The values below are lattice parameter a and density of 7 crystals of space group P-4m2 that contain arsenic, computed with HSE06 as implemented in VASP.

| crystal | a (Å) | density (g/cm³) |
|---|---|---|
| In2BiAs | 4.5330 | 6.4 |
| B2SbAs | 3.5358 | 5.8 |
| B2AsN | 2.9811 | 4.9 |
| Al3CuAs2Te2 | 4.1177 | 4.5 |
| B2AsP | 3.2816 | 4.2 |
| Al3CuAs2Se2 | 3.9726 | 4.2 |
| Al3CuAs2S2 | 3.8904 | 3.6 |

The density ranges from 3.6 g/cm³ for Al3CuAs2S2 to 6.4 g/cm³ for In2BiAs. Sorting by lattice parameter a gives no clear order in density. The mean density is 4.1 g/cm³ among the 3 crystals that contain copper and 5.3 g/cm³ among the others.